# Table of density, formation energy and volume per atom for crystals that contain germanium

This section reports the density, formation energy and volume per atom of 7 crystals that contain germanium. The values were calculated with UPET 0.3.1, using PET-MAD-S 1.6. The mean atomic mass in the table is not a calculated result but follows from the chemical formula.

```
crystal,density (g/cm³),mean atomic mass (u),formation energy (eV/atom),volume per atom (Å³)
SiGe2Sb4 (P2_1/m),4.688,94,0.349,33.42
GeSn2Te3 (P-3m1),6.284,115,-0.183,30.52
Si8GeSn6C (Amm2),4.496,64,0.273,23.58
In2GeTe4 (R-3m),6.472,116,-0.098,29.79
SiGe (P-3m1),3.904,50,0.022,21.42
Ge4Sn (I-4m2),5.354,82,0.033,25.38
BaGaGeF (P4/nmm),5.571,75,-1.861,22.26
```

In general, the mean atomic mass is higher where the volume per atom is larger. A counterexample is SiGe2Sb4, whose volume per atom (33.42 Å³) is larger than that of In2GeTe4 (29.79 Å³) but whose mean atomic mass (94 u) is lower than the value for In2GeTe4 (116 u). Of the crystals listed, SiGe2Sb4 has the largest volume per atom, 33.42 Å³, and SiGe has the smallest volume per atom, 21.42 Å³.